We calculated the density and mean nearest-neighbour distance of 9 crystals that contain gold using MACE-MPA-0 as implemented in MACE. The table below collects the values. No calculation was needed for the mean atomic mass, which followed from each formula.

```
crystal      structure  density (g/cm³)  mean nearest-neighbour distance (Å)  mean atomic mass (u)
AuSbP2O7            C2            5.258                               1.6759                  44.8
Al4CuAu           Cccm            6.254                               2.6167                  61.4
GaInAu2O4         C2/m            9.493                               2.0754                  80.3
Ta2Au2P3Cl3       Amm2            8.079                               2.4809                  95.5
Zn8Ag3Au5        Pm-3m           11.809                               2.7518                 114.5
Ce4Cu2AuPd        Pmmm            9.551                               2.9901                 123.9
AlAu2           I4/mmm           13.759                               2.7695                 140.3
AgAu         CsCl type           13.915                               2.8695                 152.4
Au2Pt             Immm           19.076                               2.8656                 196.3
```

The mean atomic mass and the mean nearest-neighbour distance tended to go up together in this table. The tendency did not hold for Au2Pt and Ce4Cu2AuPd. Although Au2Pt had the higher mean atomic mass, 196.3 u against 123.9 u, its mean nearest-neighbour distance was smaller (2.8656 Å against 2.9901 Å). Among these crystals, Ce4Cu2AuPd had the largest mean nearest-neighbour distance, at 2.9901 Å, and AuSbP2O7 the smallest, at 1.6759 Å.